## Formation energy, maximum zone-centre phonon frequency without LO shift and elastic constant C12 for a set of crystals of space group P4/mmm that contain gold

Calculations with PET-OMat-S in UPET were carried out for 11 crystals of space group P4/mmm that contain gold, and the resulting formation energy, maximum zone-centre phonon frequency without LO shift and elastic constant C12 are collected in the table.

| crystal | formation energy (eV/atom) | max. phonon at Γ, no LO shift (cm⁻¹) | C12 (GPa) |
|---|---|---|---|
| Rb2InAuI6 | −0.8795 | 133.22 | 12 |
| K2InAuI6 | −0.8428 | 133.03 | 12 |
| La2CuAu | −0.4617 | 108.16 | 40 |
| CsNaAu2 | −0.2652 | 142.44 | 11 |
| Mn6AlAuC2 | −0.1598 | 671.25 | 73 |
| InAg2Au | −0.1104 | 134.87 | 90 |
| MnZn2Au | −0.0899 | 213.88 | 64 |
| Mn2NiAu | −0.0343 | 228.78 | 118 |
| NiAuSi4 | −0.0079 | 326.42 | 88 |
| Zn2CrAu | 0.0279 | 206.67 | 91 |
| Co2AuSn | 0.1136 | 222.76 | 79 |

Elastic constant C12 and formation energy follow each other loosely: the crystals with a higher elastic constant C12 are mostly those with a higher formation energy. An exception is found for Mn2NiAu and Co2AuSn: Mn2NiAu has the higher elastic constant C12 of the two (118 GPa against 79 GPa), yet its formation energy is lower (−0.0343 eV/atom against 0.1136 eV/atom). In terms of elastic constant C12, Mn2NiAu comes out on top with 118 GPa, and CsNaAu2 at the bottom with 11 GPa.